For 8 crystals that contain indium, the bulk modulus, formation energy, elastic constant C33 and shear modulus were calculated with PET-OMat-S in UPET and are given in the table.

| crystal | structure | bulk modulus (GPa) | formation energy (eV/atom) | C33 (GPa) | shear modulus (GPa) |
|---|---|---|---|---|---|
| Li4InH4 | I4/m | 36.60 | −0.237 | 69 | 24 |
| GaIn5Sb6 | P3m1 | 39.21 | −0.106 | 79 | 19 |
| InCoNi | P6_3/mmc | 134.68 | 0.189 | 310 | 31 |
| InCu2BiSb2 | R3m | 54.22 | 0.070 | 68 | 11 |
| InAu2BiSb2 | R3m | 60.22 | −0.052 | 58 | 4 |
| In3As2P | P3m1 | 51.25 | −0.226 | 101 | 28 |
| InAuTe2 | R3m | 29.49 | −0.230 | 34 | 11 |
| InCoAgPd | P3m1 | 102.50 | 0.161 | 183 | 29 |

The bulk modulus mostly increases along with the formation energy. GaIn5Sb6 does not follow this tendency. Compared with In3As2P, it has the higher formation energy (−0.106 eV/atom against −0.226 eV/atom), but the lower bulk modulus (39.21 GPa against 51.25 GPa). A formation energy of 0.189 eV/atom is calculated for InCoNi, the highest value in the table. The lowest, −0.237 eV/atom, belongs to Li4InH4.